For 15 crystals of space group R-3m that contain nitrogen, the lattice parameter c and minimum direct gap were calculated in VASP with HSE06. The results are tabulated here.

```
crystal    c (Å)  minimum direct gap (eV)
NaN3     15.2458                    5.900
LiN3     14.2801                    5.683
KN3      16.2359                    5.657
SrCN2    15.0886                    5.363
ZnCN2    14.0147                    4.700
ZnSiN2   14.8931                    4.383
HfZnN2   15.0242                    3.844
MgHfN2   15.2884                    3.517
MgZrN2   15.3334                    3.224
YGaN2    15.3321                    3.172
Li4BrN   20.5130                    2.991
CaHfN2   16.7383                    2.347
ZnSnN2   15.4682                    2.155
Li4NF    17.4112                    1.938
GaInN2   15.4191                    1.885
```

In most cases, the lattice parameter c is smaller where the minimum direct gap is larger. KN3 runs against this: its minimum direct gap is larger than that of MgHfN2 (5.657 eV against 3.517 eV), yet its lattice parameter c is larger (16.2359 Å against 15.2884 Å). LiN3 14.2801 Å, NaN3 15.2458 Å, KN3 16.2359 Å: one element replaced down the group, the lattice parameter c up at each step.